### Computed work function and density of states near the Fermi level for films with (010) faces

The table reports work function and density of states near the Fermi level for 7 films with (010) faces. These values were not measured but calculated, with optB88-vdW in VASP 6.6.1. The geometries used here had been obtained beforehand by relaxation with PBE.

```
crystal          crystal structure                     film  work function (eV)  DOS within 0.2 eV of the Fermi level (states/eV per atom)
HfTiSi2(010)                Pmc2_1                    5.1 Å               4.349                                                      1.136
Pt4Si2GePb(010)                  –  12 Å, Pb at the surface               4.351                                                      0.429
Mo2C(010)                     Pbcn                   12.1 Å               4.447                                                      0.666
NbMo(010)                     Cmmm                   13.8 Å               4.736                                                      0.809
Nb2AsP(010)                   Imm2                    6.9 Å               4.854                                                      0.608
TaNb(010)                     Cmme                    9.4 Å               4.856                                                      1.423
Pt2SiGe(010)                     –  12 Å, Ge at the surface               4.886                                                      0.456
```

The highest density of states near the Fermi level in the table is found for TaNb(010) (1.423 states/eV per atom), and the lowest density of states near the Fermi level for Pt4Si2GePb(010) (0.429 states/eV per atom). When the crystals are compared by density of states near the Fermi level, no consistent pattern in the work function emerges.